# Computed net spin moment per atom and density of states near the Fermi level of crystals of four elements

For 9 crystals of four elements, the table reports the net spin moment per atom and density of states near the Fermi level. These are calculated values: FLEUR was used with PBEsol throughout. The mean atomic mass depends only on the formula and is listed for reference, not as a calculated result.

```
crystal	structure	mean atomic mass (u)	net moment per atom (μB)	DOS within 0.2 eV of the Fermi level (states/eV per atom)
La2AlNiO6	P4/mmm	46	0.01	0.10
VCo2Ir2Ge	P-6m2	104	0.20	0.90
Co3NiSiPb	P3m1	78	0.39	1.20
Co2NiPt4Ir	P4/mmm	144	0.54	1.55
ErYCdHg	F-43m	142	0.61	4.60
MnNiPdPt	Pmmm	104	1.13	0.95
Cr3PtTe3Se	P3m1	102	1.20	0.60
Fe3CoNiPt3	P2/m	109	1.49	0.74
MnFe3NiPd	Pm	65	1.53	1.25
```

The net spin moment per atom does not follow the density of states near the Fermi level in any clear way here. The net spin moment per atom ranges from 0.01 μB for La2AlNiO6 to 1.53 μB for MnFe3NiPd. These results do not tell whether every crystal listed can actually be made. Some are known only from calculations.